We compute the band gap, ionisation energy and mean nearest-neighbour distance of 9 films that contain beryllium with PBEsol, using GPAW 26.7.0, and collect the results in the table below.

| crystal | crystal structure | film | band gap (eV) | ionisation energy (eV) | mean nearest-neighbour distance (Å) |
|---|---|---|---|---|---|
| BeS(10-10) | wurtzite | 17.7 Å | 3.306 | 6.34 | 2.07 |
| BeSe(110) | zinc blende | 5.4 Å | 1.656 | 6.08 | 2.18 |
| BeGeAsP(11-20) | R3m | 3.8 Å | 1.113 | 5.56 | 2.19 |
| ZnBeTeS(010) | Cm | 5.8 Å | 1.577 | 5.74 | 2.22 |
| Zn3BeSeS3(11-20) | P3m1 | 9.4 Å | 2.494 | 5.82 | 2.22 |
| LiBeAs(100) | P4/nmm | 7.5 Å | 1.244 | 4.09 | 2.35 |
| K2Be2AsP(11-20) | P-6m2 | 3.8 Å | 1.624 | 3.49 | 2.39 |
| BeCd4Te3Se2(010) | Cm | 4.3 Å | 2.144 | 5.60 | 2.48 |
| Mg3BeSi2(111) | – | 15 Å, Be at the surface | 0.222 | 4.80 | 2.68 |

A larger mean nearest-neighbour distance mostly goes with a lower ionisation energy in this set. Compared with LiBeAs(100), BeCd4Te3Se2(010) has a larger mean nearest-neighbour distance (2.48 Å against 2.35 Å), yet a higher ionisation energy (5.60 eV against 4.09 eV), contrary to the trend. Mg3BeSi2(111) has the largest mean nearest-neighbour distance in the table (2.68 Å), and BeS(10-10) has the smallest mean nearest-neighbour distance (2.07 Å).